For each of 6 sheets that contain molybdenum, we calculated the effective hole mass and band gap with r2SCAN+rVV10, using VASP 6.6.1, and the results are collected in the table below. Before these calculations, the structures had been relaxed with another method, PBE+D3(BJ).

| crystal | form | hole mass (mₑ) | band gap (eV) |
|---|---|---|---|
| Mo2TeSeS2 | 2 layers | 2.025 | 0.8 |
| WMoSe3S | 2 layers | 1.147 | 1.2 |
| Mo2Se3S | 3 layers | 0.906 | 0.9 |
| MoSeS | single layer | 0.639 | 1.8 |
| MoS2 | single layer | 0.560 | 1.9 |
| WMoSe4 | single layer | 0.535 | 1.6 |

If you sort the table by effective hole mass, you will find that a larger effective hole mass generally means a smaller band gap. Look at WMoSe3S and Mo2Se3S to see that the rule is not strict: WMoSe3S has a larger effective hole mass (1.147 mₑ against 0.906 mₑ), but a larger band gap (1.2 eV against 0.9 eV).